Calculated change in volume per atom, distance to the site's neighbours and maximum gap near the Fermi level of niobium-doped crystals

The table lists the change in volume per atom, distance to the site's neighbours and maximum gap near the Fermi level of 11 niobium-doped crystals, calculated with GFN1-xTB in tblite.

```
crystal	crystal structure	defect	change in volume (%)	mean distance to neighbours (Å)	max. gap near the Fermi level (eV)
WS2	P6_3/mmc	Nb-doped, cell of 24 atoms	-0.845	2.4306	1.44
W2MoS6	Cm	Nb-doped, cell of 36 atoms	-0.837	2.4273	1.38
W3SeS5	Cm	Nb-doped, cell of 27 atoms	-1.079	2.4439	1.34
W3MoS8	Pmm2	Nb-doped, cell of 24 atoms	-0.625	2.4280	1.25
MoS2	P6_3/mmc	Nb-doped, +1.5% biaxial strain in the (0001) plane, cell of 24 atoms	-0.995	2.4151	1.20
WSeS	P6_3mc	Nb-doped, cell of 24 atoms	-1.195	2.4758	1.18
WMoSeS3	P3m1	Nb-doped, cell of 24 atoms	-0.698	2.4313	1.05
WSe2	P6_3/mmc	Nb-doped, cell of 24 atoms	-1.396	2.5217	1.03
WMoS4	P-6m2	Nb-doped, +3% biaxial strain in the (0001) plane, cell of 24 atoms	-0.600	2.4345	1.02
WMoSe4	P-6m2	Nb-doped, −1.2% biaxial strain in the (0001) plane, cell of 24 atoms	-1.487	2.5177	0.93
WMo3Se8	Pmm2	Nb-doped, cell of 24 atoms	-2.837	2.5383	0.92
```

Among the crystals listed, Nb-doped WS2 has the largest maximum gap near the Fermi level (1.44 eV) and Nb-doped WMo3Se8 the smallest (0.92 eV). Crystals with a larger distance to the site's neighbours tend to have a smaller maximum gap near the Fermi level. The tendency does not hold for Nb-doped WS2 compared with Nb-doped MoS2. Although the distance to the site's neighbours of Nb-doped WS2 is larger, 2.4306 Å as opposed to 2.4151 Å, its maximum gap near the Fermi level of 1.44 eV is larger than the 1.20 eV of Nb-doped MoS2. Of the crystals listed, 8 contain sulfur. Their mean maximum gap near the Fermi level is 1.23 eV, while that of the others is 0.96 eV. A close agreement in distance to the site's neighbours between Nb-doped WS2 (2.4306 Å) and Nb-doped WMoS4 (2.4345 Å) is not reflected in their maximum gap near the Fermi level, which is 1.44 eV for Nb-doped WS2 and 1.02 eV for Nb-doped WMoS4.